### Crystals that contain platinum: calculated formation energy, net spin moment per atom and degree of spin polarisation near the Fermi level

The values in the table below are the formation energy, net spin moment per atom and degree of spin polarisation near the Fermi level of 10 crystals that contain platinum, calculated with LDA using SIESTA.

| crystal | formation energy (eV/atom) | net moment per atom (μB) | degree of spin polarisation (%) |
|---|---|---|---|
| Fe4Co3Pt (Im-3m) | 0.063 | 2.1 | 74.28 |
| Fe4CoNiPt2 (R3m) | 0.046 | 1.8 | 65.81 |
| Mn2FePt3 (Cmmm) | -0.118 | 1.5 | 25.39 |
| MnPtSb (half-Heusler) | -0.075 | 1.3 | 95.53 |
| CoNiPt2 (P3m1) | 0.051 | 0.8 | 64.37 |
| Fe2CoPtB2 (Fmm2) | -0.257 | 0.8 | 42.44 |
| CoNiPt2Si2 (R-3m) | -0.195 | 0.3 | 55.49 |
| VPt2Te6 (C2/m) | -0.260 | 0.2 | 55.38 |
| Al2CoPt (Heusler) | -0.827 | 0.2 | 28.30 |
| VPt2Te2Se4 (C2/m) | -0.332 | 0.2 | 62.91 |

The formation energy and the net spin moment per atom broadly go together here, so that a higher formation energy usually comes with a larger net spin moment per atom. An example that does not follow the pattern is CoNiPt2, whose formation energy of 0.051 eV/atom exceeds the -0.118 eV/atom of Mn2FePt3, while the net spin moment per atom of CoNiPt2 (0.8 μB) is smaller than that of Mn2FePt3 (1.5 μB). No crystal in the table has a formation energy above that of Fe4Co3Pt, which is 0.063 eV/atom, or below that of Al2CoPt, which is -0.827 eV/atom.